Computed maximum zone-centre phonon frequency without LO shift, lattice parameter a and density of selected crystals of the ReO3 type

This table collects calculated maximum zone-centre phonon frequency without LO shift, lattice parameter a and density for 6 crystals of the ReO3 type. The calculations were carried out in CP2K 2026.2 with rev-vdW-DF2. It should be said that the mean atomic mass is taken from the formula and is not an output of the calculations.

| crystal | max. phonon at Γ, no LO shift (cm⁻¹) | mean atomic mass (u) | a (Å) | density (g/cm³) |
|---|---|---|---|---|
| Au3N | 440.8 | 151 | 4.30 | 12.7 |
| WS3 | 375.6 | 70 | 4.67 | 4.6 |
| Cu3As | 316.3 | 66 | 4.62 | 4.5 |
| WO3 | 582.2 | 58 | 3.80 | 7.0 |
| Cu3P | 423.1 | 55 | 4.40 | 4.3 |
| Li3N | 669.6 | 9 | 3.89 | 1.0 |

The data suggest that the mean atomic mass tends to increase with the density, even if not every crystal follows this. WO3 and WS3 are a case where the tendency fails, since WO3 has the higher density (7.0 g/cm³ compared with 4.6 g/cm³) but a mean atomic mass that is lower (58 u compared with 70 u). The lower density of WS3 compared with WO3, despite its heavier atoms, is explained by the space they occupy: the volume per atom is 25.40 Å³ for WS3 and 13.73 Å³ for WO3. Since density is mean atomic mass over volume per atom, the larger volume more than offsets the extra mass. The density ranges from 1.0 g/cm³ for Li3N up to 12.7 g/cm³ for Au3N.